Survey of point defects in crystals that contain germanium: change in volume per atom, density of states near the Fermi level and distance to the site's neighbours

For 11 point defects in crystals that contain germanium, the change in volume per atom, density of states near the Fermi level and distance to the site's neighbours were calculated with PBEsol, using GPAW. The table collects the results.

| crystal | crystal structure | defect | change in volume (%) | DOS within 0.4 eV of the Fermi level (states/eV per atom) | mean distance to neighbours (Å) |
|---|---|---|---|---|---|
| Y2MgGe2 | P4/mbm | 12.5% Si | -0.35 | 0.333 | 2.4618 |
| SrPd2Ge2 | I4/mmm | K-doped, cell of 25 atoms | 0.16 | 0.532 | 3.4205 |
| Ni5Pt3Si2Ge2 | P3m1 | 16.7% Zn | -1.11 | 0.425 | 2.6207 |
| WMoSi3Ge | Cm | 25% As | 0.23 | 0.185 | 2.6633 |
| Ge | R-3 | Al-doped, cell of 32 atoms | -0.16 | 0.156 | 2.5101 |
| Si5Ge2C3 | Cm | 20% Ga | 1.11 | 0.120 | 2.0267 |
| Cu3Ge | P-6m2 | Al-doped, cell of 36 atoms | -0.38 | 0.330 | 2.6347 |
| Ge7SnC4 | P3m1 | 8.33% P | 3.58 | 0.163 | 2.4816 |
| SiGe2Sn | P6_3mc | 12.5% Nb, +0.8% biaxial strain in the (0001) plane | 0.12 | 0.186 | 2.5152 |
| MoGe2 | I4/mmm | Ti-doped, +1% biaxial strain in the (001) plane, cell of 27 atoms | 0.40 | 0.312 | 2.7253 |
| Si8GeC7 | Pm | 7.14% As | 3.72 | 0.118 | 2.3276 |

Of all entries, Si8GeC7 with 7.14% As shows the largest change in volume per atom and Ni5Pt3Si2Ge2 with 16.7% Zn the smallest change in volume per atom. As a rule, though not without exceptions, a larger change in volume per atom goes with a lower density of states near the Fermi level in this table. Ti-doped MoGe2 and Al-doped Ge go against the tendency. With 0.40 % against -0.16 %, the change in volume per atom of Ti-doped MoGe2 is larger, while its density of states near the Fermi level, 0.312 states/eV per atom, is higher than that of Al-doped Ge, 0.156 states/eV per atom. For the change in volume per atom, the mean is 2.80 % over the 3 crystals that contain carbon and -0.14 % over all others.